Calculations with r2SCAN in VASP yield the band gap and volume per atom of 8 crystals that contain cadmium, which the table collects. Mean atomic masses are given by the formula of each crystal and are not calculated results. These calculations leave open whether all the crystals can be made, and a number of them exist only on paper.

| crystal | structure | band gap (eV) | mean atomic mass (u) | volume per atom (Å³) |
|---|---|---|---|---|
| Cd2Ge2Bi2AsP | C2 | 0.000 | 111.7 | 28.8 |
| CdHg3Te4 | R3m | 0.000 | 153.1 | 35.5 |
| CdPd2 | cubic Laves | 0.000 | 108.4 | 17.2 |
| CdHgSeS | Pmm2 | 0.312 | 106.0 | 27.5 |
| Zn7CdO8 | P3m1 | 0.559 | 43.6 | 12.4 |
| MgZn3CdSe5 | R3m | 1.546 | 72.8 | 24.6 |
| CsCdCO3F | P-6m2 | 2.063 | 46.3 | 15.8 |
| Zn2CdS3 | Imm2 | 2.139 | 56.6 | 21.3 |

No crystal here exceeds CdHg3Te4 in volume per atom, and none falls below Zn7CdO8. As a tendency, the mean atomic mass is higher in those crystals whose volume per atom is larger. MgZn3CdSe5 and CdPd2 go against this tendency: MgZn3CdSe5 has the larger volume per atom of the two (24.6 Å³ against 17.2 Å³), yet its mean atomic mass, 72.8 u, is lower than that of CdPd2, 108.4 u.